**Crystals that contain indium: volume per atom, density of states near the Fermi level and formation energy**

Values for volume per atom, density of states near the Fermi level and formation energy of 7 crystals that contain indium come from PBE calculations run in Quantum ESPRESSO.

| crystal | volume per atom (Å³) | DOS within 0.2 eV of the Fermi level (states/eV per atom) | formation energy (eV/atom) |
|---|---|---|---|
| TiIn3O6 (R3) | 12.72 | 0.32 | -1.8487 |
| InCu3AgBi (P-6m2) | 18.52 | 0.34 | 0.2626 |
| Zr4AlInC2 (P-6m2) | 17.97 | 0.31 | -0.7379 |
| InCd2Ag4Sn (R-3m) | 20.70 | 0.30 | 0.0165 |
| BaIn4Si3 (P4/mmm) | 26.34 | 0.47 | 0.0154 |
| In2Pd3 (R-3m) | 17.81 | 0.41 | -0.3648 |
| InCuPd (P3m1) | 16.22 | 0.37 | -0.2021 |

BaIn4Si3 tops the table in volume per atom with 26.34 Å³, while TiIn3O6 sits at the bottom with 12.72 Å³. Where the formation energy is higher, the volume per atom is mostly larger as well. An exception: InCu3AgBi has a higher formation energy than BaIn4Si3 (0.2626 eV/atom, 0.0154 eV/atom), and still its volume per atom is smaller (18.52 Å³, 26.34 Å³).